**Data brief: birefringence, Young's modulus and elastic constant C13 of crystals of space group R3m that contain oxygen**

Calculated values of birefringence, Young's modulus and elastic constant C13 are given for 7 crystals of space group R3m that contain oxygen. The calculations used PBEsol in the unnamed code.

| crystal | birefringence, extraordinary less ordinary index | Young's modulus (GPa) | C13 (GPa) |
|---|---|---|---|
| VGa3O7 | 0.00 | 139.8 | 117.5 |
| KNaNb2O6 | -0.09 | 81.1 | 87.9 |
| RbKNb2O6 | -0.11 | 105.3 | 55.8 |
| ScAlSb2O6 | -0.11 | 108.9 | 38.8 |
| Rb2IBrO6 | -0.14 | 35.7 | 12.4 |
| KClO3 | -0.12 | 24.8 | 11.1 |
| K2BrClO6 | -0.13 | 27.1 | 11.0 |

The highest birefringence belongs to VGa3O7 and the lowest birefringence to Rb2IBrO6. As a tendency, a higher elastic constant C13 goes with a higher birefringence. Compare Rb2IBrO6 with KClO3: the elastic constant C13 is 12.4 GPa against 11.1 GPa, so higher for Rb2IBrO6, while the birefringence of Rb2IBrO6 is lower, -0.14 against -0.12.